### Calculated mean nearest-neighbour distance, ionisation energy, band gap and surface energy for films that contain nitrogen

What follows is a table of 8 films that contain nitrogen with their mean nearest-neighbour distance, ionisation energy, band gap and surface energy. None of the values is measured. All were calculated at the PBEsol level using VASP.

| crystal | crystal structure | film | mean nearest-neighbour distance (Å) | ionisation energy (eV) | band gap (eV) | surface energy (J/m²) |
|---|---|---|---|---|---|---|
| ScAl3In2N6(10-10) | P31m | 9.8 Å | 1.915 | 5.5 | 1.646 | 1.5 |
| AlB2N3(100) | I-4m2 | 8.1 Å | 1.588 | 5.4 | 1.441 | 2.2 |
| YWN3(001) | C2/c | 5.8 Å | 1.936 | 5.3 | 1.656 | 1.3 |
| In3As2N(100) | Imm2 | 8.1 Å | 2.289 | 5.1 | 0.756 | 0.6 |
| ScAlN2(110) | P4/mmm | 4.3 Å | 2.040 | 3.5 | 1.072 | 1.2 |
| Y2ScInN4(11-20) | R-3m | 8.4 Å | 2.218 | 3.4 | 0.578 | 2.3 |
| Y2ScAlN4(11-20) | R3m | 8.1 Å | 2.124 | 3.1 | 0.517 | 2.2 |
| LiZnN(110) | half-Heusler | 6.9 Å | 1.982 | 2.9 | 0.527 | 1.1 |

The ionisation energy and the band gap tend to move together. A higher ionisation energy usually comes with a larger band gap, but not in every case. The tendency does not always hold. For ScAl3In2N6(10-10) the ionisation energy is 5.5 eV, for YWN3(001) it is 5.3 eV. The band gap of ScAl3In2N6(10-10) is 1.646 eV, which is smaller than the 1.656 eV of YWN3(001). The largest band gap in the table belongs to YWN3(001), at 1.656 eV, and the smallest to Y2ScAlN4(11-20), at 0.517 eV.